Here we give the band gap and effective hole mass of 11 crystals of space group C2 that contain phosphorus. The values come from PBEsol calculations in VASP 6.6.1.

| crystal | band gap (eV) | hole mass (mₑ) |
|---|---|---|
| Ga5As2P3 | 1.25 | 0.161 |
| LiZnPTe2Se2 | 0.83 | 0.574 |
| Ga3InB2P6 | 0.89 | 0.295 |
| Al2Ga3InP6 | 1.46 | 0.248 |
| Al2GaIn2P5 | 1.57 | 0.251 |
| Cd2SiGeAs2P2 | 0.74 | 0.146 |
| GaPSe2S2 | 1.51 | 0.619 |
| LiAgP2Se6 | 0.58 | 0.421 |
| Zn4Si3SnP8 | 1.19 | 0.322 |
| Al4GaInAs2P4 | 1.33 | 0.260 |
| Al8Ga2Sb5AsP4 | 0.67 | 0.200 |

For these crystals, the band gap and the effective hole mass do not seem to be related. The band gap ranges from 0.58 eV for LiAgP2Se6 to 1.57 eV for Al2GaIn2P5. Split the table in two. The 7 crystals that contain gallium have a mean band gap of 1.24 eV. The remaining ones average 0.83 eV.